## Crystals that contain oxygen: computed longitudinal speed of sound and minimum optical phonon frequency

Below you will find longitudinal speed of sound and minimum optical phonon frequency of 13 crystals that contain oxygen. The numbers come from PET-MAD-S 1.6 calculations run in UPET 0.3.1.

| crystal | structure | longitudinal speed of sound (km/s) | min. optical phonon at Γ (cm⁻¹) |
|---|---|---|---|
| Al2WSnO8 | Cm | 6.873 | 52 |
| VInS2O2 | Cmmm | 6.284 | −149 |
| SrW2O6 | C2/m | 4.942 | 84 |
| Zr3GeO8 | Pmmm | 7.928 | 61 |
| K2TaVO6 | P4/mmm | 7.961 | −533 |
| BaZrO3 | cubic perovskite | 6.782 | 107 |
| CaIn2O4 | spinel | 5.850 | 96 |
| MgTiO3 | R-3 | 8.608 | 228 |
| LuAgSb4O12 | P-1 | 5.100 | 53 |
| LuTa4AgO12 | P-1 | 4.705 | 56 |
| Cu2PdO4 | I4_1/a | 5.545 | 123 |
| ZrW3O8 | P1 | 6.165 | 131 |
| TiWBi2O8 | C2 | 4.560 | 62 |

There is no obvious pattern connecting longitudinal speed of sound with minimum optical phonon frequency in the table. For minimum optical phonon frequency, the range runs from −533 cm⁻¹ for K2TaVO6 up to 228 cm⁻¹ for MgTiO3. Close longitudinal speed of sound values do not guarantee close minimum optical phonon frequency values. Zr3GeO8 and K2TaVO6 sit at 7.928 km/s and 7.961 km/s for longitudinal speed of sound, but at 61 cm⁻¹ and −533 cm⁻¹ for minimum optical phonon frequency. A quick note on the table: negative frequencies stand for imaginary ones. An imaginary frequency means the structure is not stable in this form.